# Calculated minimum direct gap, volume per atom and elastic constant C13 of crystals that contain bismuth

The table lists the minimum direct gap, volume per atom and elastic constant C13 of 18 crystals that contain bismuth. All values were calculated with PBEsol in the unnamed plane-wave code.

| crystal | minimum direct gap (eV) | volume per atom (Å³) | C13 (GPa) |
|---|---|---|---|
| NaMgBi (P4/nmm) | 0.170 | 28.5 | 14 |
| Bi2Se3 (P-3m1) | 0.353 | 29.1 | 13 |
| LaAg2BiSe2O2 (P4mm) | 0.522 | 18.8 | 55 |
| NaBiO3 (R3c) | 0.559 | 13.3 | 68 |
| CaLiBi (P4/nmm) | 0.724 | 25.8 | 22 |
| LiBiO3 (R-3c) | 0.823 | 11.9 | 79 |
| ZrTiCo2Bi2 (P-4m2) | 1.001 | 18.5 | 75 |
| NaBiSe2 (R-3m) | 1.216 | 26.4 | 23 |
| RbBiTe2 (P6_3/mmc) | 1.272 | 37.7 | 18 |
| LiBiO2 (R-3m) | 1.385 | 13.3 | 39 |
| LuBi2ClO4 (P4/mmm) | 1.480 | 16.0 | 33 |
| LaBi2ClO4 (P4/mmm) | 1.518 | 17.4 | 31 |
| SrBi2O6 (P-31m) | 1.596 | 16.0 | 47 |
| Li3BiTe3 (R3c) | 1.761 | 27.3 | 11 |
| ScAlBi2O6 (R3) | 1.793 | 13.0 | 110 |
| ScBiO4 (I-4) | 2.240 | 26.7 | 6 |
| Li3BiSe3 (R3c) | 2.351 | 21.8 | 11 |
| NaZr2BiO6 (R3) | 3.253 | 13.5 | 67 |

The highest elastic constant C13 belongs to ScAlBi2O6 (110 GPa), the lowest elastic constant C13 to ScBiO4 (6 GPa). Crystals with a higher elastic constant C13 tend to have a smaller volume per atom. ZrTiCo2Bi2 and LiBiO2 run the other way. The elastic constant C13 of ZrTiCo2Bi2, at 75 GPa, is higher than the 39 GPa of LiBiO2, yet the volume per atom of ZrTiCo2Bi2 is larger, at 18.5 Å³ against 13.3 Å³.